Comparing density and volume per atom among crystals of space group Fmmm that contain germanium

The table below lists the calculated density and volume per atom of 10 crystals of space group Fmmm that contain germanium, obtained with PBEsol in GPAW. Unlike the other columns, the mean atomic mass comes from the formula alone rather than from the calculations.

| crystal | mean atomic mass (u) | density (g/cm³) | volume per atom (Å³) |
|---|---|---|---|
| Pt6Si2Ge | 144 | 15.25 | 15.7 |
| SiGeO4 | 27 | 2.30 | 19.8 |
| HfTi3Si2Ge2 | 65 | 6.94 | 15.7 |
| GeSn | 96 | 6.99 | 22.7 |
| FeSiGe | 52 | 6.68 | 13.0 |
| SiGe | 50 | 3.69 | 22.7 |
| MnHg2Ge2 | 120 | 10.37 | 19.3 |
| Hf3TiSi2Ge2 | 98 | 9.54 | 17.1 |
| Ti8Si7Ge | 41 | 4.72 | 14.3 |
| CuGe2 | 70 | 7.37 | 15.7 |

There is a general trend for the mean atomic mass to be higher where the density is higher. Still, there are departures from the trend, such as Ti8Si7Ge and SiGe. Here Ti8Si7Ge has the higher density, at 4.72 g/cm³ against 3.69 g/cm³, while its mean atomic mass is lower, at 41 u against 50 u. Although the atoms of SiGe are heavier than those of Ti8Si7Ge, SiGe is less dense. Its volume per atom of 22.7 Å³, compared with 14.3 Å³ for Ti8Si7Ge, explains this fully, because density is mean atomic mass over volume per atom. Among these crystals, Pt6Si2Ge has the highest density at 15.25 g/cm³, while SiGeO4 has the lowest at 2.30 g/cm³.